**Computed values of density of states near the Fermi level, degree of spin polarisation near the Fermi level and net spin moment per atom for crystals that contain iron**

The following table gives the calculated density of states near the Fermi level, degree of spin polarisation near the Fermi level and net spin moment per atom of 19 crystals that contain iron. The calculations were carried out with PBEsol in CP2K. All calculations were performed on structures that had been relaxed with PBE beforehand.

| crystal | DOS within 0.2 eV of the Fermi level (states/eV per atom) | degree of spin polarisation (%) | net moment per atom (μB) |
|---|---|---|---|
| Sr2FeOsO6 (P4/mmm) | 0.431 | 25.20 | 0.52 |
| CaFeO2 (P4/mmm) | 0.426 | 66.18 | 0.79 |
| Fe5Co3 (Cmmm) | 0.593 | 44.46 | 2.31 |
| Fe7Co (P2/m) | 0.722 | 20.04 | 2.36 |
| FeBC (P6_3mc) | 0.359 | 24.60 | 0.91 |
| FeCo7 (P4/mmm) | 1.025 | 70.38 | 1.79 |
| FeRu (R-3m) | 1.167 | 7.56 | 1.04 |
| SrFeO2 (P4/mmm) | 0.467 | 71.05 | 0.80 |
| Fe2Ni (P-3m1) | 1.189 | 73.26 | 2.02 |
| FePbO2 (P4/mmm) | 0.527 | 73.89 | 0.82 |
| MnAlFeSb (P2_1) | 0.827 | 44.77 | 0.91 |
| SrCaFe2O6 (P4/mmm) | 0.201 | 26.08 | 0.70 |
| FeCo3 (P-6m2) | 1.032 | 66.76 | 1.85 |
| Ba2FeMoO6 (Fm-3m) | 0.193 | 100.00 | 0.40 |
| MnFeO2 (I4_1/amd) | 0.586 | 55.32 | 2.17 |
| ScFe2CuS4 (P4/mmm) | 0.582 | 6.87 | 0.56 |
| FeSiGe (Ima2) | 0.419 | 23.02 | 0.36 |
| Fe5Mo3 (Im-3m) | 1.032 | 46.36 | 1.21 |
| MnFe2Pt3 (P4/mmm) | 0.660 | 38.21 | 1.85 |

The density of states near the Fermi level and the net spin moment per atom are broadly related in the same sense, a higher density of states near the Fermi level usually going with a larger net spin moment per atom. Comparison of FeRu with Fe5Co3 shows a departure from this pattern. The density of states near the Fermi level of FeRu is higher (1.167 states/eV per atom compared with 0.593 states/eV per atom), whereas its net spin moment per atom is smaller (1.04 μB compared with 2.31 μB). ScFe2CuS4 and FeBC constitute a further case in which the tendency is not obeyed. Despite the higher density of states near the Fermi level of ScFe2CuS4 (0.582 states/eV per atom, as against 0.359 states/eV per atom), the net spin moment per atom calculated for ScFe2CuS4, 0.56 μB, is smaller than the 0.91 μB of FeBC. A mean density of states near the Fermi level of 0.404 states/eV per atom is obtained for the 7 crystals that contain oxygen, as compared with 0.801 states/eV per atom for the others. A nearly equal density of states near the Fermi level is found for MnFeO2 (0.586 states/eV per atom) and ScFe2CuS4 (0.582 states/eV per atom), whereas the net spin moment per atom is 2.17 μB for the former and 0.56 μB for the latter.